## Minimum optical phonon frequency and mean nearest-neighbour distance of crystals of space group Amm2: calculated values

The following table covers 18 crystals of space group Amm2. The minimum optical phonon frequency and mean nearest-neighbour distance given there were calculated in SevenNet with SevenNet-0.

| crystal | min. optical phonon at Γ (cm⁻¹) | mean nearest-neighbour distance (Å) |
|---|---|---|
| TaVS5 | −324.31 | 2.29 |
| ScBAs2 | −269.88 | 2.20 |
| Ca2HfSnO6 | −161.35 | 2.12 |
| Fe5Co2Pd2Pt | −95.86 | 2.50 |
| WSnO5 | −59.61 | 1.93 |
| In2Cu3Sb | −37.91 | 2.69 |
| Cu3Ag3Sn2 | 33.20 | 2.75 |
| Ge15C | 46.33 | 2.37 |
| CsRbCu2O4 | 56.38 | 2.10 |
| Al2GaBSb3N | 56.91 | 2.08 |
| NbInSn2O6 | 63.18 | 2.02 |
| K2CuAuO4 | 70.21 | 2.08 |
| MnFe2Co2Ni7 | 76.96 | 2.45 |
| Li8GePbO8 | 80.59 | 1.92 |
| Mo2Si3Ge | 90.21 | 2.61 |
| Y2Al2SiGe | 99.02 | 2.79 |
| ZnBe3O4 | 100.36 | 1.67 |
| ZrNbSi4 | 101.42 | 2.57 |

Of the crystals in the table, Y2Al2SiGe has the largest mean nearest-neighbour distance, at 2.79 Å, and ZnBe3O4 has the smallest mean nearest-neighbour distance, at 1.67 Å. Across these crystals, the minimum optical phonon frequency and the mean nearest-neighbour distance vary without any clear relation to each other. The minimum optical phonon frequency is 99.02 cm⁻¹ for Y2Al2SiGe and 100.36 cm⁻¹ for ZnBe3O4, practically the same. The mean nearest-neighbour distance, by contrast, is 2.79 Å and 1.67 Å respectively.

Where the table gives a phonon frequency below zero, this represents an imaginary frequency. The corresponding structure is therefore not stable in this form. It is worth keeping in mind that not all of these crystals are necessarily possible to make. Calculations like these cannot tell, and some exist only on paper.